# Crystals that contain cobalt, mean nearest-neighbour distance and shear modulus

For 11 crystals that contain cobalt I ran PET-OMat-S calculations in UPET to get the mean nearest-neighbour distance and shear modulus. The values are in the table. Unlike the other columns, the mean atomic mass is not computed but read off the formula.

| crystal | structure | mean nearest-neighbour distance (Å) | mean atomic mass (u) | shear modulus (GPa) |
|---|---|---|---|---|
| Fe14CoNiN4 | I4/mmm | 2.05 | 48 | 36 |
| In2Co3Pd3Sb2 | Pmm2 | 2.59 | 97 | 31 |
| GaFeCo2 | Heusler | 2.48 | 61 | 86 |
| Co2RhW | P4/mmm | 2.60 | 101 | 136 |
| V2Co3Cu3 | C2/m | 2.44 | 59 | 78 |
| Co3SiGe | P3m1 | 2.32 | 56 | 59 |
| Fe2CoNiB4 | Pmm2 | 1.96 | 34 | 142 |
| Al8Co3Cu3Rh2 | Pmm2 | 2.52 | 49 | 75 |
| FeCoPt2 | Pmm2 | 2.61 | 126 | 107 |
| CoNiRuSi6 | I4mm | 2.35 | 43 | 46 |
| ZnCoSn8 | C222 | 2.73 | 107 | 18 |

The shear modulus runs from 18 GPa for ZnCoSn8 up to 142 GPa for Fe2CoNiB4. I find no clear relation between the shear modulus and the mean nearest-neighbour distance in this table.